Maximum gap near the Fermi level and maximum shift of a host atom of lithium interstitials in crystals that contain oxygen

Let me start with what is in the table: 8 lithium interstitials in crystals that contain oxygen and their maximum gap near the Fermi level and maximum shift of a host atom, each value from an unnamed-code calculation with r2SCAN.

```
crystal     crystal structure                                                                    defect  max. gap near the Fermi level (eV)  max. shift of a host atom (Å)
HfO2                   P2_1/c                                         Li interstitial, cell of 25 atoms                                 4.4                            0.2
Y2Ti2O7                 Fd-3m                                         Li interstitial, cell of 45 atoms                                 2.9                            0.2
GaInCu2O4                Pmma                                         Li interstitial, cell of 33 atoms                                 0.6                            0.5
Na2LiRh3O6               C2/m                                         Li interstitial, cell of 37 atoms                                 1.7                            1.0
Cu2O                    Pn-3m                                         Li interstitial, cell of 25 atoms                                 0.6                            0.9
Al3GaO6                    R3                                         Li interstitial, cell of 41 atoms                                 5.1                            0.3
CaO                    I4/mmm  Li interstitial, +3% biaxial strain in the (001) plane, cell of 33 atoms                                 4.1                            0.2
MgZnO2                   Cmmm                                         Li interstitial, cell of 33 atoms                                 2.5                            0.3
```

As a rough rule in this table, a larger maximum gap near the Fermi level goes along with a smaller maximum shift of a host atom, with some exceptions. One exception is the Li interstitial in Al3GaO6 against the Li interstitial in Y2Ti2O7: the Li interstitial in Al3GaO6 has the larger maximum gap near the Fermi level (5.1 eV against 2.9 eV), yet its maximum shift of a host atom is larger, 0.3 Å against 0.2 Å.